This table gives calculated change in volume per atom and distance to the site's neighbours for 14 point defects in crystals that contain tin. The calculations used r2SCAN and were run in VASP 6.6.1.

```
crystal     crystal structure                      defect  change in volume (%)  mean distance to neighbours (Å)
Sn2SeS3                  Imm2                      25% Al                 -5.09                           2.4619
Si7Sn9                     Cm                    11.1% Ga                 -2.81                           2.4795
Cu3Sn2Bi                P-3m1                      25% As                 -2.37                           2.6820
CsRbSnI6                F-43m  Ga-doped, cell of 36 atoms                 -2.03                           2.7962
Cu2HgSnS4               I-42m   V-doped, cell of 32 atoms                 -1.95                           2.2553
BeSnAs2                 I-42d                      25% In                 -0.29                           2.6249
TiSn3Se4S4                 Cm   F-doped, cell of 24 atoms                 -0.28                           2.4458
SiGe2SnO8                Imm2  Al-doped, cell of 36 atoms                 -0.14                           1.9198
Ge3Sn                   P-4m2                    4.17% Al                  0.03                           2.4965
SnTe                rock salt  Pb-doped, cell of 32 atoms                  0.51                           3.2275
HfSnO4                 Pmn2_1                     6.25% N                  0.83                           2.1341
GeSnSb2                 I-42d                      25% Bi                  1.44                           3.1470
Si2SnN4                    Pm  Cr-doped, cell of 28 atoms                  1.72                           1.8283
Si2GeSn                 P-4m2  Bi-doped, cell of 32 atoms                  2.82                           2.7219
```

In this set, the change in volume per atom and the distance to the site's neighbours seem to vary independently of each other. In the table, 3 crystals contain sulfur. Their mean change in volume per atom is -2.44 %, compared with -0.03 % for the rest.